This memo reports the elastic constant C11, minimum optical phonon frequency and Young's modulus of 14 crystals of space group P-3m1 that contain nitrogen. All values were calculated with PET-OMat-S using UPET 0.3.1.

| crystal | C11 (GPa) | min. optical phonon at Γ (cm⁻¹) | Young's modulus (GPa) |
|---|---|---|---|
| HfNbN2 | 510.8 | 96.1 | 388.39 |
| HfRu2N3 | 543.0 | -137.4 | 374.75 |
| HfTi2C2N | 476.0 | 157.5 | 414.18 |
| HfCrN2 | 371.1 | 143.8 | 311.34 |
| Ti2VCN2 | 504.3 | 151.8 | 439.92 |
| W3Mo5N8 | 606.6 | 56.9 | 518.02 |
| Sc5FeN6 | 388.5 | 109.6 | 344.69 |
| HfRuN2 | 275.4 | -364.3 | 221.22 |
| VFe2N3 | 353.6 | 115.7 | 283.96 |
| HfVN2 | 378.0 | 148.5 | 337.38 |
| CrWMo2N4 | 546.5 | 97.1 | 484.88 |
| ZrW2N3 | 405.3 | 81.1 | 222.90 |
| ZrTa2N3 | 400.2 | 89.3 | 219.99 |
| ZrTaN2 | 401.0 | 120.4 | 343.83 |

The Young's modulus and the minimum optical phonon frequency of these crystals do not appear to be related in any clear way. Where a frequency in this table is negative, it represents an imaginary mode. A structure with such a mode is not stable in this form.